## Computed electronic permittivity, basal-plane phonon-limited hole mobility at 300 K and c-axis phonon-limited electron mobility at 300 K of crystals that contain aluminium

What you see in the table are the electronic permittivity, basal-plane phonon-limited hole mobility at 300 K and c-axis phonon-limited electron mobility at 300 K of 8 crystals that contain aluminium, calculated with PBEsol using Quantum ESPRESSO 7.5. Mobilities combine HSE06 bands (VASP) with GGA electron–phonon couplings (Quantum ESPRESSO).

| crystal | structure | electronic relative permittivity | basal-plane phonon-limited hole mobility at 300 K (cm²/(V s)) | c-axis phonon-limited electron mobility at 300 K (cm²/(V s)) |
|---|---|---|---|---|
| ScAl2N3 | I-4m2 | 5.6 | 18.3 | 425.0 |
| ScAl2N3 | P3m1 | 5.6 | 10.4 | 88.0 |
| GaAlN2 | R-3m | 6.4 | 39.9 | 596.1 |
| AlGaInN3 | P3m1 | 7.7 | 42.4 | 1361.7 |
| ScAlN2 | R-3m | 8.1 | 179.7 | 541.3 |
| AlP | wurtzite | 8.4 | 110.4 | 124.0 |
| AlAs | wurtzite | 9.6 | 293.0 | 267.9 |
| AlBP2 | R3m | 9.9 | 369.3 | 594.4 |

As a rough pattern, crystals with a higher electronic permittivity also tend to have a higher basal-plane phonon-limited hole mobility at 300 K, though not every pair follows it. AlP and ScAlN2 go against the trend. AlP has the higher electronic permittivity of the two (8.4 versus 8.1), but its basal-plane phonon-limited hole mobility at 300 K of 110.4 cm²/(V s) is lower than the 179.7 cm²/(V s) we get for ScAlN2.